Table of elastic constant C33, elastic constant C11, minimum optical phonon frequency and maximum zone-centre phonon frequency without LO shift for crystals that contain lead

The following table holds calculated values. It gives the elastic constant C33, elastic constant C11, minimum optical phonon frequency and maximum zone-centre phonon frequency without LO shift for 17 crystals that contain lead. The calculations used SevenNet-l3i5+D3(BJ) in SevenNet.

```
crystal     structure  C33 (GPa)  C11 (GPa)  min. optical phonon at Γ (cm⁻¹)  max. phonon at Γ, no LO shift (cm⁻¹)
Si5PbN8          R-3m      366.4      508.5                              123                                 904.9
Si5PbC6          P3m1      375.0      353.9                               66                                 913.2
TaAlPb2O6      P4/mmm      278.8      330.6                               45                                 725.0
TiSnPb2O6      P4/mmm      289.8      280.3                             -173                                 732.9
TiZn2PbO6          R3      215.2      266.7                               97                                 656.6
HfZn2PbO6          R3      197.3      255.9                               87                                 676.2
Ba2ZrPbO6      P4/mmm      248.2      255.0                               69                                 663.1
HfTiPb2O6        P4mm      138.6      254.7                               39                                 761.0
ZrHfPb2O6         R3m      186.8      228.5                              -94                                 792.5
LaTaPb2O6         R-3      137.9      157.7                               49                                 739.1
LiPbBO4           I-4       82.3      120.1                              158                                 875.3
Ba2SnPbF8        P4mm       19.6       87.3                               27                                 433.4
ZnPb2I6          P3m1       22.5       26.3                               10                                 141.8
CdPb2I6          P3m1       18.2       25.5                               10                                 128.8
CaPb2I6          P3m1       17.4       23.5                               11                                 181.0
Cs2PbI3Cl3        R3m       20.4       19.2                               12                                 234.3
HgPb2I6          P3m1       18.0       18.6                               10                                 124.7
```

The table shows a tendency. The maximum zone-centre phonon frequency without LO shift mostly grows with the elastic constant C11. TiZn2PbO6 and LiPbBO4 form an exception. TiZn2PbO6 has the higher elastic constant C11 of the two, with 266.7 GPa against 120.1 GPa. Its maximum zone-centre phonon frequency without LO shift, however, is lower, with 656.6 cm⁻¹ against 875.3 cm⁻¹. The mean maximum zone-centre phonon frequency without LO shift is 162.1 cm⁻¹ for the 5 crystals that contain iodine. It is 739.4 cm⁻¹ for all other crystals. The table lists imaginary phonon frequencies as negative numbers. Any negative entry therefore signals an imaginary mode. Such a mode tells us that the structure is not stable in this form.